# Band gaps across crystals of space group R32 that contain oxygen

Here are the band gaps of 15 crystals of space group R32 that contain oxygen, as obtained from HSE06@PBE calculations with GPAW. All geometries come from an earlier relaxation with PBE. The mean atomic mass column needs no calculation, since it is fixed by the formula.

```
crystal    mean atomic mass (u)  band gap (eV)
CO2                        14.7            8.2
SiO2                       20.0            7.4
LuYO3                      62.4            6.1
CaZrAl2O6                  28.1            5.6
GeO2                       34.9            5.0
ZnSiO3                     28.3            4.9
LaAl2BiO6                  49.8            3.9
YAl2InO6                   35.4            3.8
MgSnO3                     38.2            3.8
Ga3InO6                    42.0            3.4
ZnGeO3                     37.2            3.2
GaBiO3                     65.3            2.5
Li2NbBiO6                  41.2            2.5
LaIn2BO6                   47.5            2.0
SrSnBi2O6                  72.0            1.5
```

The mean atomic mass and the band gap tend to move in opposite directions in this table. The trend breaks for LuYO3 and ZnGeO3. Although LuYO3 has the higher mean atomic mass of the two (62.4 u and 37.2 u), its band gap is larger, at 6.1 eV against 3.2 eV. The trend also fails for LaAl2BiO6 and Li2NbBiO6. For LaAl2BiO6 the mean atomic mass is 49.8 u, against 41.2 u for Li2NbBiO6, so its mean atomic mass is higher. Its band gap, however, is larger: 3.9 eV compared with 2.5 eV. The band gap falls steadily down the group in CO2 8.2 eV, SiO2 7.4 eV, GeO2 5.0 eV. The 4 crystals that contain bismuth have a mean band gap of 2.6 eV, against 4.9 eV for the rest.